Each row of the table is one of 12 crystals of space group Cm, and the columns give the density and formation energy. These values were obtained by calculation with PBEsol in GPAW 26.7.0.

| crystal | density (g/cm³) | formation energy (eV/atom) |
|---|---|---|
| Ca2Sn2Te3Se3 | 5.28 | -0.74 |
| GeSn3Pb3 | 7.06 | 0.17 |
| BaSrAs2O6 | 5.42 | -1.99 |
| Si7Ge | 2.73 | 0.02 |
| Si4Ge4PbC | 5.13 | 0.27 |
| GeSnS2 | 4.98 | -0.37 |
| TaNb5As3P3 | 8.17 | -0.91 |
| HfTa2PbSe8 | 6.82 | -0.60 |
| ZrCu | 7.61 | -0.15 |
| Hf4TeSe2S5 | 6.78 | -1.42 |
| MgZnO2 | 4.26 | -2.06 |
| Si11Sn3C2 | 3.70 | 0.33 |

Of all the crystals listed, Si11Sn3C2 has the highest formation energy and MgZnO2 the lowest formation energy, with 0.33 eV/atom and -2.06 eV/atom. If you look for a link between formation energy and density here, you will not find a clear one.